### Longitudinal speed of sound, maximum zone-centre phonon frequency without LO shift and Young's modulus for a set of crystals that contain arsenic

Listed below are the longitudinal speed of sound, maximum zone-centre phonon frequency without LO shift and Young's modulus of 7 crystals that contain arsenic, as calculated with PET-OMAD-S in UPET.

| crystal | structure | longitudinal speed of sound (km/s) | max. phonon at Γ, no LO shift (cm⁻¹) | Young's modulus (GPa) |
|---|---|---|---|---|
| Ba2AsCl | R-3m | 3.24 | 145.3 | 39.27 |
| Al2In3As5 | Imm2 | 4.39 | 341.7 | 72.45 |
| Al5Sb4As | R3m | 4.73 | 346.2 | 74.90 |
| AlIn4As5 | R3m | 4.13 | 346.6 | 67.47 |
| Al2GaAs2P | Cm | 5.62 | 410.0 | 96.23 |
| Ga2In4As3N3 | P3m1 | 4.32 | 574.0 | 67.94 |
| Li2TaAsO6 | R-3 | 7.00 | 860.6 | 263.48 |

Of all entries, Li2TaAsO6 has the highest Young's modulus (263.48 GPa) and Ba2AsCl the lowest (39.27 GPa). The order by longitudinal speed of sound and the order by Young's modulus are identical for every entry in the table.